The table holds 9 point defects in crystals that contain titanium with their maximum atomic spin moment, maximum gap near the Fermi level and defect formation energy, all calculated with PBEsol using the unnamed code.

| crystal | crystal structure | defect | max. spin moment of an atom (μB) | max. gap near the Fermi level (eV) | defect formation energy (eV) |
|---|---|---|---|---|---|
| NaTi2BiO6 | R3 | Bi-on-Ti antisite (6-fold site), cell of 40 atoms | 0.1 | 1.2 | 7.6 |
| Ti2AlCuO6 | R3 | Cu vacancy, cell of 39 atoms | 0.3 | 1.3 | −0.3 |
| SrTiO3 | P6_3/mmc | Ti vacancy (site 1 of 2), cell of 29 atoms | 0.4 | 2.4 | 14.3 |
| BaTiO3 | P4mm | Ti vacancy, cell of 39 atoms | 0.5 | 2.2 | 14.7 |
| BaSrTi2O6 | Pmm2 | Ti vacancy, cell of 29 atoms | 0.6 | 1.7 | 15.0 |
| ZrTi3O8 | Pm | Ti interstitial, cell of 25 atoms | 0.6 | 2.7 | 0.4 |
| ZrTiO4 | P2/c | Ti vacancy, cell of 35 atoms | 0.7 | 2.3 | 16.2 |
| HfTi3O8 | C222 | Ti vacancy (site 1 of 2), cell of 35 atoms | 0.7 | 2.2 | 15.8 |
| HfTiO4 | P2_1 | Ti vacancy, cell of 23 atoms | 0.9 | 2.5 | 14.7 |

Of all rows, the Ti vacancy in HfTiO4 shows the largest maximum atomic spin moment, at 0.9 μB. The smallest maximum atomic spin moment belongs to the Bi-on-Ti antisite in NaTi2BiO6, at 0.1 μB. The maximum atomic spin moment and the defect formation energy tend to rise together in this table, although a few rows break the pattern. The Ti interstitial in ZrTi3O8 and the Ti vacancy in SrTiO3 do not fit the trend: maximum atomic spin moment 0.6 μB against 0.4 μB, yet defect formation energy 0.4 eV against 14.3 eV, so the defect formation energy of the Ti interstitial in ZrTi3O8 is lower. I treat the defects as neutral and take the pure elements as the reservoir for added or removed atoms.